Below are mean nearest-neighbour distance, work function and band gap of 17 films that contain sulfur. All values were calculated with PBEsol in GPAW.

```
crystal         crystal structure                     film  mean nearest-neighbour distance (Å)  work function (eV)  band gap (eV)
V5S2O8(100)                     –   11 Å, S at the surface                               1.9014                 5.8          0.000
AuS(10-10)                      –   10 Å, S at the surface                               2.3652                 5.7          0.000
Ta2S5(010)                   Pmmn                   21.9 Å                               2.2662                 5.4          0.000
KPtS6I(11-20)                P312                    9.2 Å                               2.3603                 5.2          0.000
Au3TeS2(10-10)                  –  10 Å, Te at the surface                               2.4190                 5.1          0.000
Zn3CdS4(010)                 Amm2                   14.0 Å                               2.2800                 4.9          0.000
PdSeS(010)                 P2_1/c                   11.5 Å                               2.2679                 4.8          0.000
LiTiS2(10-10)               P-3m1                   14.7 Å                               2.4228                 4.6          0.000
Pb2TeS(11-20)                R-3m                    6.5 Å                               2.9357                 4.4          0.000
LiNbS2(11-20)            P6_3/mmc                    5.0 Å                               2.4090                 4.4          0.000
Ga3SbS4(100)               I4/mmm                    5.4 Å                               2.4929                 4.0          0.000
ScSn2S3(001)                    –   8 Å, Sn at the surface                               2.6400                 3.7          0.000
Ti2SO(010)                   Imm2                    9.2 Å                               2.1218                 3.7          0.000
TiS(11-20)                WC type                   11.3 Å                               2.4232                 3.6          0.000
CsCoCuS2(100)               I-4m2                    5.7 Å                               2.4301                 3.6          0.000
ScS(110)                rock salt                    7.3 Å                               2.5065                 3.2          0.000
BaTaS3(10-10)            P6_3/mmc                    5.9 Å                               2.6020                 2.9          0.000
```

The largest mean nearest-neighbour distance belongs to Pb2TeS(11-20) (2.9357 Å), the smallest mean nearest-neighbour distance to V5S2O8(100) (1.9014 Å). Crystals with a larger work function mostly have a smaller mean nearest-neighbour distance, with some exceptions.

Au3TeS2(10-10) and Ti2SO(010) go against this: Au3TeS2(10-10) has the larger work function (5.1 eV against 3.7 eV) but the larger mean nearest-neighbour distance (2.4190 Å against 2.1218 Å). Likewise, Pb2TeS(11-20) has a larger work function than TiS(11-20) (4.4 eV vs. 3.6 eV) but a larger mean nearest-neighbour distance (2.9357 Å vs. 2.4232 Å).